# Results on Poisson's ratio, shear modulus and mean nearest-neighbour distance for crystals that contain tantalum

So far, 17 crystals that contain tantalum have been calculated with PET-OMAD-S in UPET, and their Poisson's ratio, shear modulus and mean nearest-neighbour distance are listed in the table.

```
crystal	Poisson's ratio	shear modulus (GPa)	mean nearest-neighbour distance (Å)
TaNb (P4/mmm)	0.434	22.08	2.836
ZrTa2 (Fmmm)	0.422	22.18	2.811
Ta2WMo2 (Fmmm)	0.357	72.45	2.722
TiTaVAl5 (P4/mmm)	0.247	73.80	2.714
ZrTaGe2 (Pmmm)	0.327	55.57	2.674
TaNbRe2Si8 (P-1)	0.209	142.91	2.616
TaAs (rock salt)	0.392	38.45	2.608
TiTa2MoSi4 (Pmm2)	0.362	53.84	2.599
TaNbSi2 (R-3m)	0.354	51.83	2.550
TaGe2Sn (P3m1)	0.445	6.29	2.543
TaNbAs2 (Pm)	0.373	42.12	2.509
TaNbMoP3 (P-6)	0.263	110.40	2.481
Ta4BC (P4/nbm)	0.261	146.22	2.426
Sc3Ta3AlGaN2 (Amm2)	0.279	72.21	2.283
Hf3Ta2N5 (C2/m)	0.290	127.12	2.200
TaVN (P3m1)	0.330	94.62	2.054
TaSi3Ge2C2 (Cm)	0.266	78.60	2.035
```

As a rule, a higher Poisson's ratio goes along with a lower shear modulus in this table. The trend does not hold for Hf3Ta2N5 and TiTaVAl5. Although Hf3Ta2N5 has the higher Poisson's ratio (0.290 against 0.247), its shear modulus is higher: 127.12 GPa against 73.80 GPa.

For shear modulus, the range runs from 6.29 GPa for TaGe2Sn up to 146.22 GPa for Ta4BC. With almost equal Poisson's ratios, 0.261 for Ta4BC and 0.266 for TaSi3Ge2C2, the two still differ in shear modulus: 146.22 GPa against 78.60 GPa.